## Crystals that contain aluminium: Young's modulus, volume per atom, elastic constant C11 and elastic constant C12

The Young's modulus, volume per atom, elastic constant C11 and elastic constant C12 given here for 17 crystals that contain aluminium are results of PET-OMat-S calculations carried out with UPET.

| crystal | structure | Young's modulus (GPa) | volume per atom (Å³) | C11 (GPa) | C12 (GPa) |
|---|---|---|---|---|---|
| YAlN2 | P4/mmm | 322.06 | 12.2 | 366.7 | 58.49 |
| ScTiAl2O6 | P-3m1 | 256.73 | 10.4 | 318.3 | 145.43 |
| AlGa2BN4 | R3m | 194.45 | 10.0 | 275.5 | 211.13 |
| Al3CoCu | P3m1 | 189.25 | 14.2 | 214.6 | 79.16 |
| Al3NiPtIr | P4mm | 182.82 | 13.5 | 259.9 | 142.21 |
| Zn2AlPt3 | P4/mmm | 167.23 | 14.6 | 289.0 | 92.15 |
| Al5FeCu4 | P4/mmm | 116.83 | 12.9 | 168.4 | 112.89 |
| RbAlO2 | Fd-3m | 108.80 | 16.7 | 112.9 | 76.90 |
| Al4GaInAs6 | P3m1 | 90.51 | 24.5 | 115.6 | 38.17 |
| AlInAsP | P3m1 | 83.26 | 24.9 | 106.3 | 43.12 |
| LiAl3 | Cu3Au type | 79.47 | 16.3 | 99.5 | 35.80 |
| AlCu2Ag | Heusler | 68.12 | 14.0 | 123.1 | 115.58 |
| ZnAlSbTe | R3m | 64.61 | 29.9 | 83.2 | 29.05 |
| AlS | rock salt | 51.79 | 17.7 | 146.6 | 60.21 |
| AlTlSeS | P4/mmm | 41.80 | 23.4 | 95.2 | 46.17 |
| ScAlAs2 | P3m1 | 35.89 | 26.2 | 79.7 | 40.14 |
| Al5Cu | R-3c | 34.48 | 15.6 | 115.6 | 75.80 |

- YAlN2 has the highest Young's modulus of the table, 322.06 GPa, and Al5Cu the lowest, 34.48 GPa.
- Crystals with a higher Young's modulus tend to have a higher elastic constant C11 as well.
- RbAlO2 does not follow this tendency. Compared with AlS, it has the higher Young's modulus (108.80 GPa against 51.79 GPa), but the lower elastic constant C11 (112.9 GPa against 146.6 GPa).